The volume per atom, net spin moment per atom and formation energy of 15 crystals of space group P4/mmm were computed at the PBE level with VASP. The table below gives the results. The mean atomic masses were derived from the formulas alone.

```
crystal      volume per atom (Å³)  mean atomic mass (u)  net moment per atom (μB)  formation energy (eV/atom)
MnFeCo6                     11.11                  58.0                     1.744                        0.05
InFeCo2                     13.40                  72.1                     1.294                        0.05
Mn6Cd2CN                    13.00                  58.0                     1.817                       -0.02
FePbCO2                     12.02                  61.4                     0.322                       -0.02
Al3Fe2Ru2C2                 11.01                  46.5                     0.130                       -0.06
Ti2Co5NiMo2                 12.83                  64.1                     0.618                       -0.07
InNi6Sn                     13.08                  73.2                     0.090                       -0.12
Mn6SiGeC2                   10.70                  45.4                     0.566                       -0.15
TaCrC2                      10.35                  64.2                     0.561                       -0.22
Cr3Al4Ni9                   11.90                  49.5                     0.678                       -0.29
RbLaRu2O6                   12.60                  52.3                     0.084                       -1.69
NaTiNb2O6                   12.56                  35.3                     0.217                       -2.24
Y2TiCoO6                    11.15                  38.1                     0.065                       -2.62
BaHfTi2O6                   12.12                  50.8                     0.014                       -2.70
Ba2HfMnO6                   13.53                  60.4                     0.300                       -2.76
```

The largest net spin moment per atom in the table belonged to Mn6Cd2CN (1.817 μB), the smallest to BaHfTi2O6 (0.014 μB). A larger net spin moment per atom tended to go with a higher formation energy. Against this, Cr3Al4Ni9 had a larger net spin moment per atom than Al3Fe2Ru2C2 (0.678 μB and 0.130 μB), while its formation energy was lower (-0.29 eV/atom and -0.06 eV/atom).